The table lists the maximum zone-centre phonon frequency without LO shift, elastic constant C13, elastic constant C33 and elastic constant C44 of 8 crystals that contain palladium, all calculated with PBEsol in SIESTA 5.4.2.

```
crystal     structure  max. phonon at Γ, no LO shift (cm⁻¹)  C13 (GPa)  C33 (GPa)  C44 (GPa)
CoPdSeO           R3m                                585.76     126.83      392.6         26
Pd3Bi2Te2        R-3m                                214.64      71.67      151.8         30
NiPdBi2         P-3m1                                194.14      86.16      136.2         50
Li2Zn4PdPt       R-3m                                416.75      68.91      246.8         37
K2PdF4         P4/mmm                                535.47      13.28       45.8         12
ZnPdPb2O6          R3                                556.67      74.46      109.5         26
Au3Pd4Sn2       P-3m1                                189.61     113.55      170.3         54
AgPd2Sn        P4/mmm                                172.13     127.34      167.4         47
```

There is a tendency for the elastic constant C44 to be lower in crystals whose maximum zone-centre phonon frequency without LO shift is higher. CoPdSeO and K2PdF4 go against the tendency. With 585.76 cm⁻¹ against 535.47 cm⁻¹, the maximum zone-centre phonon frequency without LO shift of CoPdSeO is higher, while its elastic constant C44, 26 GPa, is higher than that of K2PdF4, 12 GPa. Au3Pd4Sn2 has the highest elastic constant C44 in the table, 54 GPa, and K2PdF4 has the lowest, at 12 GPa. These results say nothing about whether each crystal can be made, and some of the crystals exist only on paper.